Using the unnamed code, we computed the maximum gap near the Fermi level, maximum shift of a host atom and outward shift of the neighbours of 12 point defects in crystals that contain titanium at the PBEsol level. The results are listed in the table.

```json
[
  {"crystal": "Sc2TiSiO7", "crystal structure": "Cm", "defect": "Sc vacancy, cell of 32 atoms", "max. gap near the Fermi level (eV)": 3.19, "max. shift of a host atom (Å)": 0.5, "mean outward shift of neighbours (Å)": 0.25},
  {"crystal": "HfTiO4", "crystal structure": "Pc", "defect": "Hf-on-Ti antisite, cell of 24 atoms", "max. gap near the Fermi level (eV)": 3.06, "max. shift of a host atom (Å)": 0.2, "mean outward shift of neighbours (Å)": 0.10},
  {"crystal": "La2Ti2O7", "crystal structure": "Cmc2_1", "defect": "O vacancy (site 1 of 7), cell of 43 atoms", "max. gap near the Fermi level (eV)": 2.76, "max. shift of a host atom (Å)": 0.7, "mean outward shift of neighbours (Å)": 0.03},
  {"crystal": "Hf2TiVO8", "crystal structure": "Pm", "defect": "O vacancy (site 1 of 8), cell of 23 atoms", "max. gap near the Fermi level (eV)": 2.58, "max. shift of a host atom (Å)": 0.4, "mean outward shift of neighbours (Å)": 0.02},
  {"crystal": "ZrHf2TiO8", "crystal structure": "Pm", "defect": "O vacancy (next to 1 Ti), cell of 23 atoms", "max. gap near the Fermi level (eV)": 2.49, "max. shift of a host atom (Å)": 0.2, "mean outward shift of neighbours (Å)": 0.01},
  {"crystal": "HfTi3O8", "crystal structure": "C222", "defect": "Ti vacancy (site 1 of 2), cell of 35 atoms", "max. gap near the Fermi level (eV)": 2.16, "max. shift of a host atom (Å)": 0.6, "mean outward shift of neighbours (Å)": 0.23},
  {"crystal": "ZrTi2Pb3O9", "crystal structure": "Cm", "defect": "Pb-on-Ti antisite (5-fold site), cell of 30 atoms", "max. gap near the Fermi level (eV)": 2.08, "max. shift of a host atom (Å)": 0.4, "mean outward shift of neighbours (Å)": 0.16},
  {"crystal": "SrTiO3", "crystal structure": "Amm2", "defect": "Sr vacancy, cell of 39 atoms", "max. gap near the Fermi level (eV)": 1.97, "max. shift of a host atom (Å)": 0.1, "mean outward shift of neighbours (Å)": 0.08},
  {"crystal": "CaTi2PbO6", "crystal structure": "P4mm", "defect": "Ca-on-Ti antisite (site 2 of 2), cell of 40 atoms", "max. gap near the Fermi level (eV)": 1.85, "max. shift of a host atom (Å)": 0.3, "mean outward shift of neighbours (Å)": 0.20},
  {"crystal": "CaTiO3", "crystal structure": "cubic perovskite", "defect": "Ti-on-Ca antisite, cell of 40 atoms", "max. gap near the Fermi level (eV)": 1.75, "max. shift of a host atom (Å)": 0.0, "mean outward shift of neighbours (Å)": -0.04},
  {"crystal": "Ti3PbO8", "crystal structure": "Cmmm", "defect": "O vacancy (next to 1 Pb and 2 Ti), cell of 23 atoms", "max. gap near the Fermi level (eV)": 1.60, "max. shift of a host atom (Å)": 0.9, "mean outward shift of neighbours (Å)": -0.04},
  {"crystal": "Ti2MnCdO6", "crystal structure": "Pc", "defect": "Ti vacancy (site 2 of 2), cell of 39 atoms", "max. gap near the Fermi level (eV)": 0.47, "max. shift of a host atom (Å)": 0.6, "mean outward shift of neighbours (Å)": 0.22}
]
```

Across the crystals listed, the outward shift of the neighbours gives no reliable indication of the maximum shift of a host atom.